### Volume per atom and minimum direct gap across crystals that contain caesium

Below you'll find volume per atom and minimum direct gap for 15 crystals that contain caesium. These are calculated values. I used VASP 6.6.1 with LAK.

```
crystal	structure	volume per atom (Å³)	minimum direct gap (eV)
CsMnBi	P4/nmm	38.8	0.652
CsZnAs	P-6m2	32.2	0.815
CsPt2Te3	R-3m	35.2	0.815
CsGeBr3	cubic perovskite	35.1	0.985
Cs2PdCl4	P4/mmm	37.4	1.978
Cs2TaNbO6	Fm-3m	14.4	2.032
CsPbBr3	cubic perovskite	42.6	2.390
CsPbCl3	cubic perovskite	36.9	2.793
Cs2SnCl6	Fm-3m	31.0	3.324
CsCdBr3	P6_3/mmc	35.5	3.619
Cs2NaSbCl6	Fm-3m	30.9	3.749
CsI	CsCl type	49.4	4.562
CsBr	rock salt	48.2	4.696
CsBiF4	R-3m	19.9	5.254
CsAlO2	Fd-3m	17.0	5.451
```

CsAlO2 has the largest minimum direct gap, at 5.451 eV. CsMnBi has the smallest, at 0.652 eV. Minimum direct gap and volume per atom don't seem related here. Neither one tells you much about the other.